### Density, volume per atom and formation energy for crystals that contain scandium

For 16 crystals that contain scandium, the table shows density, volume per atom and formation energy. These are results of SevenNet-0 calculations run in SevenNet. The column of mean atomic mass needs no calculation, only the formula.

| crystal | mean atomic mass (u) | density (g/cm³) | volume per atom (Å³) | formation energy (eV/atom) |
|---|---|---|---|---|
| Sc2GeTe4 (I-4m2) | 96.1 | 5.39 | 29.634 | -0.8530 |
| ScHf5 (P-62m) | 156.2 | 11.45 | 22.657 | -0.0005 |
| ScSn2BiO6 (Imm2) | 58.7 | 6.24 | 15.633 | -1.6228 |
| Ba2ScNbO6 (Pmm2) | 50.9 | 5.75 | 14.682 | -3.0720 |
| Y3ScO6 (R3) | 40.8 | 4.78 | 14.164 | -3.5439 |
| ScGaO3 (cubic perovskite) | 32.5 | 3.96 | 13.626 | -1.5118 |
| Sc3InO6 (Cm) | 34.6 | 4.53 | 12.679 | -3.0234 |
| ScGaO3 (R3m) | 32.5 | 4.53 | 11.938 | -2.4909 |
| Sc3InN4 (C2/m) | 38.2 | 5.39 | 11.768 | -1.4208 |
| YSc3AlN5 (Cm) | 32.1 | 4.56 | 11.680 | -1.6761 |
| YSc3Al3In2N9 (P31m) | 36.7 | 5.41 | 11.271 | -1.0912 |
| KScTi2O6 (I-42m) | 27.6 | 4.07 | 11.255 | -2.9134 |
| ScAl2InO6 (P2_1/c) | 31.0 | 4.58 | 11.225 | -2.6437 |
| Sc3Ge2N3O4 (I-4m2) | 32.2 | 4.95 | 10.803 | -1.6010 |
| Sc6BN7 (C2/m) | 27.0 | 4.20 | 10.697 | -1.4004 |
| MgScB4 (Pmmm) | 18.8 | 3.16 | 9.867 | -0.5392 |

The volume per atom ranges from 9.867 Å³ for MgScB4 to 29.634 Å³ for Sc2GeTe4. The mean atomic mass and the volume per atom broadly rise together in this table. One exception: Sc3InN4 has a higher mean atomic mass than ScGaO3 (cubic perovskite), 38.2 u against 32.5 u, but a smaller volume per atom, 11.768 Å³ against 13.626 Å³.